**Density and volume per atom for a set of crystals of space group P2/m**

Table 1 lists the density and volume per atom of 12 crystals of space group P2/m, calculated at the PBE level with the unnamed plane-wave code. The mean atomic mass is not a calculated quantity but follows directly from the chemical formula.

```
crystal   mean atomic mass (u)  density (g/cm³)  volume per atom (Å³)
C                           12             2.12                   9.4
Zn4HO4                      36             5.25                  11.5
Hf4O3                      109            13.21                  13.7
Al                          27             2.65                  16.9
SnH                         60             5.34                  18.6
ZnS4                        39             2.66                  24.1
TiPdSe4                     78             5.33                  24.4
In3SbAs2                   103             6.66                  25.6
Zr3HfS8                     59             3.71                  26.4
Se                          79             4.45                  29.5
Bi                         209             9.93                  35.0
BaHgI4                     141             4.61                  50.8
```

Among the crystals listed, the highest density is found for Hf4O3, at 13.21 g/cm³, while C has the lowest, at 2.12 g/cm³. Across the table, mean atomic mass and density broadly rise together. For BaHgI4 and SnH, the trend does not hold: the mean atomic mass is 141 u for BaHgI4 and 60 u for SnH, whereas the density is 4.61 g/cm³ and 5.34 g/cm³, respectively, so the density of BaHgI4 is lower. A larger volume per atom (50.8 Å³ against 18.6 Å³) makes BaHgI4 the less dense of the two, although its atoms are heavier than those of SnH. This follows from density being the mean atomic mass over the volume per atom.